## Table of crystals of three elements with Poisson's ratio, mean nearest-neighbour distance, transverse speed of sound and longitudinal speed of sound

Here are 14 crystals of three elements with their Poisson's ratio, mean nearest-neighbour distance, transverse speed of sound and longitudinal speed of sound. These values come from MACE-MPA-0 calculations run in MACE.

```
crystal,Poisson's ratio,mean nearest-neighbour distance (Å),transverse speed of sound (km/s),longitudinal speed of sound (km/s)
La3Pd3As4 (I-43d),0.39,2.77,1.45,3.47
CoPt2Si6 (Immm),0.41,2.38,1.99,5.03
TaNbW (Amm2),0.38,2.80,2.07,4.71
Fe2NiIr (P3m1),0.35,2.58,2.27,4.78
Al4GaSb5 (Cm),0.29,2.68,2.41,4.45
Zn4SeS3 (P-43m),0.31,2.38,2.63,4.98
NbW4Mo (C2/m),0.33,2.76,2.90,5.72
Ni8CN (Fm-3m),0.33,2.01,3.19,6.30
TiVGe (P-62m),0.31,2.57,3.33,6.31
Nb2AlGa5 (Cmmm),0.23,2.67,3.58,6.07
Al2AsP (P-4m2),0.31,2.41,3.68,6.95
TaNb3P4 (Pmm2),0.26,2.51,3.85,6.79
RbNbO3 (cubic perovskite),0.23,2.22,4.42,7.46
TiAl3N4 (Pm),0.28,1.92,4.90,8.93
```

The largest mean nearest-neighbour distance in the table belongs to TaNbW (2.80 Å). The smallest belongs to TiAl3N4 (1.92 Å). As a rough rule, crystals with a higher longitudinal speed of sound here tend to have a smaller mean nearest-neighbour distance, though not in every case.

Compare TiVGe with CoPt2Si6. Although TiVGe has the higher longitudinal speed of sound, 6.31 km/s against 5.03 km/s, its mean nearest-neighbour distance of 2.57 Å is larger than that of CoPt2Si6, 2.38 Å. Likewise, NbW4Mo does not follow the pattern when compared with Fe2NiIr. Its longitudinal speed of sound is higher, at 5.72 km/s against 4.78 km/s, while its mean nearest-neighbour distance, at 2.76 Å, is larger than that of Fe2NiIr, which is 2.58 Å. Compare Ni8CN and TiVGe. Their longitudinal speed of sound is almost equal, 6.30 km/s and 6.31 km/s, while the mean nearest-neighbour distance is 2.01 Å for Ni8CN and 2.57 Å for TiVGe.